In this table you will find 8 crystals that contain lead. I computed their band gaps with PW91, running Quantum ESPRESSO 7.5. The geometries used here come from an earlier relaxation with PBE, which is a different method. One column differs from the others: the mean atomic mass is given by the formula, not by the calculations. Calculations with PW91 usually underestimate band gaps compared with measurement.

```
crystal,structure,mean atomic mass (u),band gap (eV)
Rb2SrPbBr6,P2_1/c,94.5,2.6
PbCl2,rutile,92.7,3.1
CdPb4Se5,I-4m2,133.6,0.8
SnPb,CsCl type,163.0,0.0
PtPbF6,R-3m,64.5,1.8
SnPbBiP,R3m,141.5,0.0
GePb2C,P-4m2,124.8,0.0
HfPbO3,P4mm,86.7,2.3
```

As a rough rule, the higher the mean atomic mass, the smaller the band gap, with some exceptions. I would point to Rb2SrPbBr6 and PtPbF6 as a case that goes against this. Although Rb2SrPbBr6 has the higher mean atomic mass (94.5 u, compared with 64.5 u), its band gap (2.6 eV) is larger than that of PtPbF6 (1.8 eV).